## Maximum shift of a host atom and outward shift of the neighbours of point defects in crystals that contain arsenic

For 12 point defects in crystals that contain arsenic, the table gives maximum shift of a host atom and outward shift of the neighbours. The values come from SevenNet-0 calculations that I run in SevenNet.

| crystal | crystal structure | defect | max. shift of a host atom (Å) | mean outward shift of neighbours (Å) |
|---|---|---|---|---|
| In4Sb3As | P-43m | As-on-In antisite, cell of 32 atoms | 0.127 | -0.106 |
| Al5Ga3As8 | P3m1 | Ga-on-Al antisite (site 5 of 5), cell of 48 atoms | 0.020 | 0.016 |
| GaIn2SbAs2 | P3m1 | Sb vacancy, cell of 23 atoms | 0.585 | -0.439 |
| Al6AsP5 | P3m1 | Al vacancy (site 3 of 6), cell of 47 atoms | 0.311 | -0.300 |
| Ga2In2AsP3 | R3m | As-on-P antisite (next to 4 Ga), cell of 32 atoms | 0.081 | 0.070 |
| Al2InSb2As | I-4m2 | Sb-on-Al antisite, cell of 30 atoms | 0.346 | 0.222 |
| Ga3SbAsP | P3m1 | P-on-As antisite, cell of 24 atoms | 0.075 | -0.067 |
| In5Sb2AsP2 | R3m | Sb-on-In antisite (next to 3 P and 1 Sb), cell of 30 atoms | 0.094 | 0.078 |
| CdAs2O6 | P-31m | As vacancy, cell of 26 atoms | 0.115 | 0.086 |
| Mn2As | P4/nmm | Mn vacancy (13-fold site), cell of 23 atoms | 0.169 | -0.015 |
| GaInAs2 | P-4m2 | In-on-Ga antisite, cell of 32 atoms | 0.141 | 0.141 |
| Ga6AsP5 | Cm | Ga vacancy (site 6 of 6), cell of 35 atoms | 0.157 | -0.083 |

The Sb vacancy in GaIn2SbAs2 has the smallest outward shift of the neighbours, -0.439 Å, and the Sb-on-Al antisite in Al2InSb2As the largest, 0.222 Å. The maximum shift of a host atom tells you little about the outward shift of the neighbours here. The two show no clear link in this table.